Maximum atomic spin moment and gap between filled and empty levels across a set of point defects in crystals that contain chlorine

For this exercise we calculated the maximum atomic spin moment and gap between filled and empty levels of 11 point defects in crystals that contain chlorine with HSE06@PBE, using GPAW, and collected the results in the table. The structures used here were not relaxed with the same method: they had been relaxed with PBEsol beforehand.

| crystal | crystal structure | defect | max. spin moment of an atom (μB) | gap between filled and empty levels (eV) |
|---|---|---|---|---|
| K4NaCl5 | I4/m | H interstitial, cell of 31 atoms | 0.24 | 3.80 |
| CaCl2 | Pnnm | 6.25% S | 0.45 | 2.38 |
| AlCl3 | – | 16.7% Se, sheet | 0.38 | 1.80 |
| CsHClF | Ima2 | Se-doped, cell of 32 atoms | 0.34 | 1.80 |
| LiCl | Immm | Cl vacancy, +1.6% biaxial strain in the (110) plane, cell of 31 atoms | 0.01 | 1.54 |
| Cs2BrCl | P4/mmm | Cl interstitial, +1.2% biaxial strain in the (001) plane, cell of 33 atoms | 0.20 | 1.40 |
| Cs2PdCl4 | P4/mmm | In-doped, cell of 28 atoms | 0.22 | 1.03 |
| NaCl | rock salt | Cl vacancy, cell of 53 atoms | 0.01 | 0.88 |
| Li4NCl | C2/m | Pb-doped, −1.5% biaxial strain in the (10-10) plane, cell of 24 atoms | 0.12 | 0.84 |
| Li6BrCl5 | P2/m | Cl vacancy (site 2 of 3), cell of 23 atoms | 0.02 | 0.82 |
| CsRbLiInCl6 | F-43m | Ge-doped, cell of 40 atoms | 0.20 | 0.80 |

Among the crystals that contain lithium, 4 in number, the maximum atomic spin moment averages 0.09 μB. The other crystals average 0.26 μB. Crystals with a larger maximum atomic spin moment mostly have a larger gap between filled and empty levels as well, although this is a tendency rather than a strict rule. A counterexample is found in Ge-doped CsRbLiInCl6 and the Cl vacancy in LiCl: 0.20 μB against 0.01 μB in maximum atomic spin moment, so Ge-doped CsRbLiInCl6 has the larger maximum atomic spin moment, but 0.80 eV against 1.54 eV in gap between filled and empty levels, so its gap between filled and empty levels is smaller.